For 8 crystals of space group Pnc2 we calculated the maximum zone-centre phonon frequency without LO shift and lattice parameter b with PBE, using VASP, and the results are collected in the table below.

```json
[
  {"crystal": "SiGeO4", "max. phonon at Γ, no LO shift (cm⁻¹)": 819.23, "b (Å)": 4.246},
  {"crystal": "TiSiO4", "max. phonon at Γ, no LO shift (cm⁻¹)": 828.16, "b (Å)": 4.405},
  {"crystal": "SnSiO4", "max. phonon at Γ, no LO shift (cm⁻¹)": 812.16, "b (Å)": 4.562},
  {"crystal": "VSnO4", "max. phonon at Γ, no LO shift (cm⁻¹)": 642.72, "b (Å)": 4.648},
  {"crystal": "HfGeO4", "max. phonon at Γ, no LO shift (cm⁻¹)": 752.54, "b (Å)": 4.798},
  {"crystal": "TiSnO4", "max. phonon at Γ, no LO shift (cm⁻¹)": 751.85, "b (Å)": 4.700},
  {"crystal": "TiGeO4", "max. phonon at Γ, no LO shift (cm⁻¹)": 767.96, "b (Å)": 4.517},
  {"crystal": "GeSnO4", "max. phonon at Γ, no LO shift (cm⁻¹)": 716.73, "b (Å)": 4.616}
]
```

Of all the crystals listed, TiSiO4 has the highest maximum zone-centre phonon frequency without LO shift (828.16 cm⁻¹) and VSnO4 the lowest (642.72 cm⁻¹). On the whole, crystals with a higher maximum zone-centre phonon frequency without LO shift tend to have a smaller lattice parameter b, although the trend is not without exceptions. HfGeO4 and VSnO4 go against this tendency: with a maximum zone-centre phonon frequency without LO shift of 752.54 cm⁻¹, HfGeO4 exceeds VSnO4 (642.72 cm⁻¹) in this respect, yet its lattice parameter b, 4.798 Å, is larger than that of VSnO4, 4.648 Å. Taken as a group, the 3 crystals that contain silicon average 819.85 cm⁻¹ in maximum zone-centre phonon frequency without LO shift, against 726.36 cm⁻¹ for all other entries. Replacing one element by its heavier group neighbours lowers the maximum zone-centre phonon frequency without LO shift at each step: TiSiO4 828.16 cm⁻¹, TiGeO4 767.96 cm⁻¹, TiSnO4 751.85 cm⁻¹.